# Table of longitudinal speed of sound, volume per atom and transverse speed of sound for crystals that contain potassium

Calculated longitudinal speed of sound, volume per atom and transverse speed of sound for 16 crystals that contain potassium. Method: SevenNet-0. Code: SevenNet.

```
crystal,longitudinal speed of sound (km/s),volume per atom (Å³),transverse speed of sound (km/s)
CsKHfH6O6 (R3),3.14,12.216,1.4
K2Na3CuSb2 (R3m),2.81,30.326,1.4
KSn2 (cubic Laves),3.11,32.659,1.5
K2Al2TeSO2 (Pmm2),4.14,22.822,1.8
KTiSn2O6 (Amm2),4.46,19.821,2.0
KFeF3 (cubic perovskite),4.75,14.559,2.2
K3TaNb2O9 (Cm),5.47,13.474,2.3
K4TeO5 (P-1),4.14,17.713,2.3
KLaO2 (P6_3/mmc),5.60,22.283,2.6
KLi4TaO5 (P-1),5.22,11.328,3.0
KLaHf2O6 (Pmm2),5.69,14.118,3.1
KNaGa2O4 (P1),6.20,11.846,3.2
KLaZr2O6 (Pmm2),6.32,14.788,3.4
KSrHfBiO6 (P4_2/mmc),5.77,14.754,3.4
KLaHf2O6 (P4/mmm),6.18,14.046,3.4
K2MgH4 (I4/mmm),5.85,15.958,3.4
```

Crystals with a higher longitudinal speed of sound mostly have a higher transverse speed of sound too. Not without exceptions. Not all pairs follow. For KNaGa2O4, longitudinal speed of sound is 6.20 km/s and transverse speed of sound is 3.2 km/s. For KSrHfBiO6, longitudinal speed of sound is 5.77 km/s and transverse speed of sound is 3.4 km/s. So the higher longitudinal speed of sound comes with the lower transverse speed of sound here. Of these crystals, 4 contain lanthanum. Their transverse speeds of sound average 3.1 km/s, against 2.3 km/s for the others.